## The effective electron mass and mean nearest-neighbour distance of crystals that contain cadmium

The table below lists the effective electron mass and mean nearest-neighbour distance of 9 crystals that contain cadmium, all calculated with r2SCAN in VASP 6.6.1.

\begin{tabular}{lrrr}
\hline
crystal & structure & electron mass (mₑ) & mean nearest-neighbour distance (Å) \\
\hline
Cd2TeSe & P3m1 & 0.091 & 2.706 \\
Cd4TeSe3 & Cm & 0.089 & 2.676 \\
ZnCd2Se3 & I-4m2 & 0.102 & 2.564 \\
MgZn3CdSe5 & Imm2 & 0.139 & 2.493 \\
AlInCdTe2S2 & C2 & 0.211 & 2.446 \\
Zn3CdTeSe2S & Pmm2 & 0.126 & 2.439 \\
MgCdSi2As4 & I-4 & 0.229 & 2.430 \\
MgZnCd2O4 & P3m1 & 0.175 & 2.021 \\
MgZn2CdO4 & R3m & 0.197 & 1.986 \\
\hline
\end{tabular}

Of all the entries, Cd4TeSe3 shows the smallest effective electron mass and MgCdSi2As4 the largest, with values of 0.089 mₑ and 0.229 mₑ respectively. A larger mean nearest-neighbour distance usually goes together with a smaller effective electron mass in this table. The comparison of AlInCdTe2S2 with MgZnCd2O4 runs against this pattern. Although AlInCdTe2S2 has a larger mean nearest-neighbour distance (2.446 Å versus 2.021 Å), its effective electron mass of 0.211 mₑ is larger than that of MgZnCd2O4 (0.175 mₑ).